Values of maximum zone-centre phonon frequency without LO shift, shear modulus and formation energy in crystals of three elements

Calculated maximum zone-centre phonon frequency without LO shift, shear modulus and formation energy (method MACE-MPA-0, code MACE) are tabulated for 10 crystals of three elements. The mean atomic mass follows directly from the composition and is not a calculated quantity.

```
crystal	structure	max. phonon at Γ, no LO shift (cm⁻¹)	mean atomic mass (u)	shear modulus (GPa)	formation energy (eV/atom)
MnMoB2	I-4m2	722.9	43	185	-0.4547
MnFe4Co3	P4/mmm	242.5	57	93	-0.0035
BaSnO3	cubic perovskite	562.2	61	83	-2.3288
Co3IrSi4	Pm	415.9	60	80	-0.5621
Ti4AlGa3	Pmmm	302.6	53	71	-0.4650
TiMoH	Cm	1471.9	48	62	-0.1885
TiCdN2	I-42d	747.1	47	47	-0.7015
NiRu2Si6	Immm	413.0	48	42	-0.3726
Zn4CdO5	Imm2	511.5	45	35	-1.4703
RbLi2Sb	Heusler	221.7	55	8	-0.4088
```

In this set, knowing the shear modulus gives no useful indication of the mean atomic mass.